### Mean nearest-neighbour distance and surface energy calculated for films that contain tin

Unnamed-code calculations at the HSE06 level were carried out for 10 films that contain tin, and the resulting mean nearest-neighbour distance and surface energy are tabulated below.

| crystal | crystal structure | film | mean nearest-neighbour distance (Å) | surface energy (J/m²) |
|---|---|---|---|---|
| Ca2SnO4(100) | Pbam | 5.7 Å | 2.100 | 1.68 |
| CaSnO3(10-11) | R-3 | 13.6 Å | 2.068 | 1.36 |
| SnO2(110) | Pbcn | 7.3 Å | 1.989 | 1.31 |
| Sr2SnO4(110) | Cmce | 5.2 Å | 2.112 | 1.09 |
| Zn2GeSnAs4(100) | I-4 | 11.5 Å | 2.451 | 0.87 |
| Ba2Sn3O8(110) | C2/m | 5.7 Å | 2.101 | 0.81 |
| BeAg2SnS4(100) | I-4 | 14.1 Å | 2.227 | 0.71 |
| Ag2SnSeS2(100) | Cmc2_1 | 6.1 Å | 2.410 | 0.14 |
| Ag2SnTe2Se(010) | Cmc2_1 | 6.7 Å | 2.682 | 0.11 |
| Sn2Te5(100) | C2/m | 17.5 Å | 2.842 | 0.06 |

Of all entries, the surface energy is highest for Ca2SnO4(100) (1.68 J/m²) and lowest for Sn2Te5(100) (0.06 J/m²). Where the mean nearest-neighbour distance is larger, the surface energy is, as a rule, lower. An exception is formed by Ca2SnO4(100) and SnO2(110): the mean nearest-neighbour distance of Ca2SnO4(100) (2.100 Å) is larger than that of SnO2(110) (1.989 Å), yet its surface energy (1.68 J/m²) is higher than that of SnO2(110) (1.31 J/m²). The tendency is likewise not followed by Zn2GeSnAs4(100) and BeAg2SnS4(100). The larger mean nearest-neighbour distance is found for Zn2GeSnAs4(100) (2.451 Å, compared with 2.227 Å for BeAg2SnS4(100)), while the surface energy of Zn2GeSnAs4(100), 0.87 J/m², is higher than that of BeAg2SnS4(100), 0.71 J/m². A mean surface energy of 1.25 J/m² is found for the 5 crystals that contain oxygen, compared with 0.38 J/m² for the remainder. A close match in the mean nearest-neighbour distance is found between Ca2SnO4(100) and Ba2Sn3O8(110) (2.100 Å and 2.101 Å). Their surface energies, 1.68 J/m² and 0.81 J/m², are clearly apart.